Below are the volume per atom and density of 11 crystals of space group P-4m2. They were calculated with PBE. The program was VASP.

| crystal | volume per atom (Å³) | density (g/cm³) |
|---|---|---|
| Na4Tl3Ag | 26.3 | 6.40 |
| AlGaInSb3 | 32.2 | 4.96 |
| Ba3Sr3Pb2O2 | 31.4 | 5.93 |
| GaIn2BP4 | 20.8 | 4.33 |
| TiNbAl4CuRu | 15.2 | 5.63 |
| RbTiCuN2 | 17.1 | 4.37 |
| ZrTa2NbO8 | 10.7 | 8.74 |
| HfNbSn2O8 | 11.6 | 7.57 |
| LuAlHgC2 | 16.6 | 8.54 |
| Hf3NbO8 | 11.1 | 9.43 |
| YZnTlC2 | 19.4 | 6.55 |

As a rule, a larger volume per atom goes with a lower density in this table. Compare Na4Tl3Ag with RbTiCuN2. The volume per atom is larger for Na4Tl3Ag (26.3 Å³ against 17.1 Å³). The density is higher for Na4Tl3Ag (6.40 g/cm³ against 4.37 g/cm³). This runs against the tendency. Na4Tl3Ag is denser than RbTiCuN2, although its volume per atom is larger. The reason is the atomic mass. The mean atomic mass of Na4Tl3Ag is 101.6 u, against 45.0 u for RbTiCuN2. Since density is mean atomic mass over volume per atom, this explains the difference. Another counterexample involves YZnTlC2 and TiNbAl4CuRu. Of the two, YZnTlC2 has the larger volume per atom: 19.4 Å³, while TiNbAl4CuRu has 15.2 Å³. Still, YZnTlC2 has a density of 6.55 g/cm³, which is higher than the 5.63 g/cm³ of TiNbAl4CuRu. For YZnTlC2, the mean atomic mass is 76.5 u. For TiNbAl4CuRu, it is 51.7 u. This gap in mass makes YZnTlC2 denser, even with its larger volume per atom. Density is simply mean atomic mass over volume per atom. Among these crystals, the density is highest for Hf3NbO8 (9.43 g/cm³). It is lowest for GaIn2BP4 (4.33 g/cm³). The mean density is 7.92 g/cm³ for the 4 crystals that contain oxygen. It is 5.83 g/cm³ for all other crystals.